# Distance to the site's neighbours and density of states near the Fermi level for a set of point defects in crystals that contain gallium

Table contents: distance to the site's neighbours and density of states near the Fermi level of 10 point defects in crystals that contain gallium, from r2SCAN calculations performed with GPAW.

| crystal | crystal structure | defect | mean distance to neighbours (Å) | DOS within 0.4 eV of the Fermi level (states/eV per atom) |
|---|---|---|---|---|
| BaGa2H2 | P-3m1 | F-doped, cell of 30 atoms | 2.0820 | 0.062 |
| Ga3PN2 | P6_3mc | 25% C | 2.0143 | 0.122 |
| Ga2InBi2Sb | P3m1 | Ge-doped, cell of 24 atoms | 2.8063 | 0.133 |
| Ga2Cu | P4/mmm | 6.25% Si | 2.6405 | 0.250 |
| LiGa2Ni | Heusler | Ru-doped, cell of 32 atoms | 2.5790 | 0.295 |
| Li8AlGa3Rh4 | P-43m | Hg-doped, cell of 32 atoms | 2.6959 | 0.315 |
| Ti2GaC | P6_3/mmc | 25% Pb | 3.0622 | 0.364 |
| Nb3Ga2 | P4/mbm | Ta-doped, cell of 30 atoms | 2.7289 | 0.386 |
| SrGaAg2 | R-3m | 25% Ca | 3.4882 | 0.443 |
| Nb3Ga | Pm-3n | 25% Al | 2.8889 | 1.190 |

The data show a general trend of density of states near the Fermi level rising with distance to the site's neighbours. For Ge-doped Ga2InBi2Sb and Ru-doped LiGa2Ni the trend does not hold: Ge-doped Ga2InBi2Sb has the larger distance to the site's neighbours (2.8063 Å, 2.5790 Å for Ru-doped LiGa2Ni), and its density of states near the Fermi level of 0.133 states/eV per atom is lower than the 0.295 states/eV per atom of Ru-doped LiGa2Ni. The density of states near the Fermi level ranges from 0.062 states/eV per atom for F-doped BaGa2H2 to 1.190 states/eV per atom for Nb3Ga with 25% Al.